### The formation energy, density of states near the Fermi level, mean nearest-neighbour distance and Fermi velocity of crystals that contain thallium

The entries of the following table give the formation energy, density of states near the Fermi level, mean nearest-neighbour distance and Fermi velocity of 7 crystals that contain thallium, as computed with LDA in GPAW 26.7.0.

```json
[
  {"crystal": "MgTl (CsCl type)", "formation energy (eV/atom)": -0.12, "DOS within 0.2 eV of the Fermi level (states/eV per atom)": 0.360, "mean nearest-neighbour distance (Å)": 3.081, "mean Fermi velocity (×10⁵ m/s)": 14.0},
  {"crystal": "LiTl (CsCl type)", "formation energy (eV/atom)": -0.31, "DOS within 0.2 eV of the Fermi level (states/eV per atom)": 0.313, "mean nearest-neighbour distance (Å)": 2.906, "mean Fermi velocity (×10⁵ m/s)": 13.5},
  {"crystal": "TlHg (CsCl type)", "formation energy (eV/atom)": -0.01, "DOS within 0.2 eV of the Fermi level (states/eV per atom)": 0.473, "mean nearest-neighbour distance (Å)": 3.188, "mean Fermi velocity (×10⁵ m/s)": 12.1},
  {"crystal": "TlPb (R-3m)", "formation energy (eV/atom)": -0.01, "DOS within 0.2 eV of the Fermi level (states/eV per atom)": 0.439, "mean nearest-neighbour distance (Å)": 3.393, "mean Fermi velocity (×10⁵ m/s)": 11.7},
  {"crystal": "CaTl3 (Cu3Au type)", "formation energy (eV/atom)": -0.33, "DOS within 0.2 eV of the Fermi level (states/eV per atom)": 0.515, "mean nearest-neighbour distance (Å)": 3.306, "mean Fermi velocity (×10⁵ m/s)": 9.2},
  {"crystal": "LaTl3 (Cu3Au type)", "formation energy (eV/atom)": -0.45, "DOS within 0.2 eV of the Fermi level (states/eV per atom)": 0.527, "mean nearest-neighbour distance (Å)": 3.344, "mean Fermi velocity (×10⁵ m/s)": 6.5},
  {"crystal": "Tl2BiSb (P-4m2)", "formation energy (eV/atom)": 0.18, "DOS within 0.2 eV of the Fermi level (states/eV per atom)": 0.173, "mean nearest-neighbour distance (Å)": 2.864, "mean Fermi velocity (×10⁵ m/s)": 5.9}
]
```

The mean nearest-neighbour distance and the density of states near the Fermi level broadly rise together. Where the mean nearest-neighbour distance is larger, the density of states near the Fermi level is usually higher too. Comparing TlPb with CaTl3 shows a departure from the tendency: TlPb has the larger mean nearest-neighbour distance (3.393 Å versus 3.306 Å) but the lower density of states near the Fermi level (0.439 states/eV per atom versus 0.515 states/eV per atom). The mean nearest-neighbour distance ranges from 2.864 Å for Tl2BiSb to 3.393 Å for TlPb.